For 10 crystals that contain gallium, we calculated the mean nearest-neighbour distance and band gap with PBEsol, using the unnamed plane-wave code. The results are collected in the table below.

| crystal | mean nearest-neighbour distance (Å) | band gap (eV) |
|---|---|---|
| LiGaMo2O8 (P-1) | 1.802 | 3.40 |
| TiGa2Ag (P3m1) | 2.794 | 0.00 |
| Na9Ga4 (Cmcm) | 2.904 | 0.00 |
| Sc2AlGa3 (R-3m) | 2.752 | 0.00 |
| Al2GaCo3 (P4/mmm) | 2.447 | 0.00 |
| LuAlGa2O6 (Cm) | 1.864 | 2.44 |
| Ga2In2AsP3 (Cm) | 2.417 | 0.59 |
| LuAl2GaO6 (R3) | 1.927 | 4.15 |
| AlGa (Pm) | 2.836 | 0.00 |
| Y2ScGaN4 (R3m) | 2.285 | 0.50 |

As a rule, though not a strict one, the band gap decreases as the mean nearest-neighbour distance increases. Compare Ga2In2AsP3 and Y2ScGaN4. Ga2In2AsP3 has the larger mean nearest-neighbour distance, 2.417 Å against 2.285 Å, yet the band gap of Ga2In2AsP3, at 0.59 eV, is larger than the 0.50 eV of Y2ScGaN4. Na9Ga4 has the largest mean nearest-neighbour distance in the table, at 2.904 Å, and LiGaMo2O8 has the smallest mean nearest-neighbour distance, at 1.802 Å.

As is common with PBEsol, the calculated band gaps tend to be smaller than those found in measurements.